Here are 11 crystals of three elements. For each I give the transverse speed of sound, volume per atom, shear modulus and longitudinal speed of sound as I calculated them at the MACE-MPA-0 level with MACE.

| crystal | structure | transverse speed of sound (km/s) | volume per atom (Å³) | shear modulus (GPa) | longitudinal speed of sound (km/s) |
|---|---|---|---|---|---|
| FeCoB | Pbcm | 4.294 | 8.8 | 146 | 7.35 |
| ZrVSi4 | P2 | 4.646 | 14.5 | 105 | 7.92 |
| TaVO4 | P-42_1m | 3.563 | 11.5 | 90 | 6.70 |
| Ti4Al3Si5 | Cm | 4.767 | 14.8 | 88 | 7.97 |
| LiMgPt4 | P-6 | 1.852 | 15.2 | 51 | 3.87 |
| Y2Al5In | I4/mmm | 3.398 | 20.3 | 50 | 5.56 |
| Zn3WN4 | P2_1 | 2.341 | 12.9 | 38 | 4.59 |
| Fe2BSb | P2_1 | 2.145 | 13.9 | 34 | 4.57 |
| V2Cd2O7 | C2/m | 2.456 | 15.0 | 27 | 5.13 |
| Sn4Se5S3 | Cm | 2.020 | 26.4 | 21 | 3.49 |
| Cd2PI | R-3m | 1.470 | 26.2 | 13 | 3.24 |

As far as I can see, longitudinal speed of sound and transverse speed of sound tend to rise together here. An exception I noticed is LiMgPt4: its longitudinal speed of sound of 3.87 km/s is above the 3.49 km/s of Sn4Se5S3, but its transverse speed of sound, 1.852 km/s, is lower than the 2.020 km/s I get for Sn4Se5S3.

I averaged the longitudinal speed of sound separately: 6.58 km/s for the 3 crystals that contain vanadium, and 5.08 km/s for the rest. The spread in longitudinal speed of sound is set by Ti4Al3Si5, at 7.97 km/s, and Cd2PI, at 3.24 km/s.